# Calculated volume per atom and density for crystals that contain selenium

The table lists volume per atom and density for 15 crystals that contain selenium, calculated with AM05+U in VASP. The mean atomic mass in the table comes from the formula of each crystal rather than from the calculations.

```
crystal       structure  mean atomic mass (u)  volume per atom (Å³)  density (g/cm³)
Zn3HgSe2S2         P3m1                  77.3                  22.1            5.808
MgMnSe2           P-4m2                  59.3                  26.3            3.747
Zn3CdSe2S2         P3m1                  66.3                  22.0            5.013
Zn2Hg2SeS3         P3m1                  88.4                  22.8            6.427
BeSe        zinc blende                  44.0                  17.0            4.295
Mg2Zn2SeS3         P3m1                  44.3                  21.4            3.437
ZnSe        zinc blende                  72.2                  21.7            5.511
Zn2Pb2SeS3         P3m1                  90.0                  26.1            5.729
MgZn3Se2S2         P3m1                  55.3                  21.5            4.280
Hg5Te3Se2         I-4m2                 154.4                  32.7            7.832
Cd5Te3Se2         I-4m2                 110.3                  32.1            5.699
Zn2Cd2SeS3         P3m1                  66.3                  22.6            4.883
Zn2CdSe3           P3m1                  80.0                  23.9            5.551
CuSe           P4_2/mmc                  71.3                  20.7            5.719
Ga2Cu2Se3S           C2                  66.9                  20.8            5.344
```

Among these crystals, Hg5Te3Se2 has the largest volume per atom, 32.7 Å³, and BeSe has the smallest, 17.0 Å³. Crystals with a larger volume per atom tend to have a higher mean atomic mass as well, though not in every case. The comparison of MgMnSe2 with Zn3HgSe2S2 runs against the tendency: the volume per atom of MgMnSe2 is larger (26.3 Å³ against 22.1 Å³), whereas its mean atomic mass is lower (59.3 u against 77.3 u).

Not every crystal in this set has necessarily been made, and some exist only on paper. Calculations of this kind cannot settle whether they can be.